**Results for point defects in crystals that contain gallium: distance to the site's neighbours and substitution energy**

This table holds calculated values of distance to the site's neighbours and substitution energy for 12 point defects in crystals that contain gallium. The calculations used PET-MAD-S 1.6+D3(BJ) and were run in UPET.

| crystal | crystal structure | defect | mean distance to neighbours (Å) | substitution energy (eV) |
|---|---|---|---|---|
| Al3GaSb3As | R3m | Sn-doped, cell of 32 atoms | 2.762 | 0.57 |
| GaBP2 | R3m | Cd-doped, cell of 28 atoms | 2.390 | 2.12 |
| AlGaSbAs | P3m1 | Ge-doped, −2% biaxial strain in the (0001) plane, cell of 36 atoms | 2.397 | 0.36 |
| GaSb | zinc blende | Pb-doped, cell of 32 atoms | 2.883 | 1.10 |
| Al2Ga5As7 | R3m | Ge-doped, cell of 42 atoms | 2.454 | 1.04 |
| Ga2SbP | P-4m2 | As-doped, cell of 32 atoms | 2.483 | -0.05 |
| GaInSe2 | Pm | Cd-doped, cell of 32 atoms | 2.661 | 0.43 |
| Al3Ga3Sb5As | Cm | Se-doped, cell of 24 atoms | 2.596 | -0.70 |
| GaP | R-3m | Ge-doped, +0.75% biaxial strain in the (0001) plane, cell of 28 atoms | 2.366 | 0.79 |
| GaInBiAs | R3m | Zn-doped, cell of 28 atoms | 2.545 | 0.27 |
| GaIn3N4 | Cm | Ge-doped, +1.2% biaxial strain in the (001) plane, cell of 32 atoms | 1.947 | 0.56 |
| Ga3InSe3S | P3m1 | Cd-doped, cell of 32 atoms | 2.592 | 0.69 |

- Sorting the crystals by distance to the site's neighbours gives no recognizable pattern in the substitution energy.
- The distance to the site's neighbours barely separates Cd-doped GaBP2 (2.390 Å) from Ge-doped AlGaSbAs (2.397 Å), while the substitution energy does: 2.12 eV against 0.36 eV.
- At the top of the distance to the site's neighbours range stands Pb-doped GaSb with 2.883 Å. At the bottom stands Ge-doped GaIn3N4 with 1.947 Å.

The pure elements serve as the source and sink of atoms for the defect energies, and the defects carry no charge.